The table lists distance to the site's neighbours and change in volume per atom for 7 point defects in crystals that contain magnesium, calculated at the MACE-MPA-0 level with MACE 0.3.16.

| crystal | crystal structure | defect | mean distance to neighbours (Å) | change in volume (%) |
|---|---|---|---|---|
| MgZnO2 | Cmmm | Ga-doped, +1.6% biaxial strain in the (001) plane, cell of 32 atoms | 1.901 | 0.432 |
| Mg2ZnCdO4 | R3m | Ga-doped, cell of 32 atoms | 2.069 | 0.479 |
| Mg4CoO5 | R-3m | 6.67% N | 2.119 | -0.542 |
| MgCd3O4 | Amm2 | Sb-doped, cell of 32 atoms | 2.163 | 2.125 |
| Mg5ZnO6 | Amm2 | Na-doped, cell of 48 atoms | 2.229 | 0.940 |
| MgPb2SeS2 | Immm | Al-doped, cell of 30 atoms | 2.584 | -0.554 |
| Mg3SeS2 | P3m1 | Br-doped, cell of 24 atoms | 2.818 | 0.919 |

Sb-doped MgCd3O4 has the largest change in volume per atom in the table (2.125 %), and Al-doped MgPb2SeS2 has the smallest change in volume per atom (-0.554 %). The distance to the site's neighbours and the change in volume per atom show no clear relation in this table.